**Table: distance to the site's neighbours and change in volume per atom for oxygen-doped crystals**

Here we have 11 oxygen-doped crystals. For each one the table gives the distance to the site's neighbours and change in volume per atom. These are calculated values, from CHGNet 0.3.0 runs in the chgnet package.

| crystal | crystal structure | defect | mean distance to neighbours (Å) | change in volume (%) |
|---|---|---|---|---|
| Cs3BrCl2 | P-3m1 | O-doped, cell of 24 atoms | 3.18 | -4.81 |
| AlAs | wurtzite | O-doped, cell of 48 atoms | 1.99 | -2.98 |
| MgGeN2 | P3m1 | O-doped, +1.6% biaxial strain in the (0001) plane, cell of 36 atoms | 1.85 | -0.14 |
| Si2GeN4 | Pm | O-doped, cell of 28 atoms | 1.85 | -0.08 |
| Si3N4 | P6_3/m | O-doped, cell of 28 atoms | 1.82 | -0.04 |
| Ge3N4 | P6_3/m | O-doped, cell of 42 atoms | 1.95 | 0.05 |
| YScN2 | P4/mmm | O-doped, cell of 32 atoms | 2.43 | 0.08 |
| ZrHfTiN3 | Imm2 | O-doped, cell of 30 atoms | 2.31 | 0.15 |
| Ti4C3N | Pm-3m | O-doped, cell of 32 atoms | 2.25 | 0.50 |
| GaN | wurtzite | O-doped, cell of 36 atoms | 2.06 | 0.72 |
| AlBN2 | C222 | O-doped, +3% biaxial strain in the (110) plane, cell of 32 atoms | 1.84 | 0.96 |

Now compare change in volume per atom and distance to the site's neighbours. In this table there is no clear relation between them.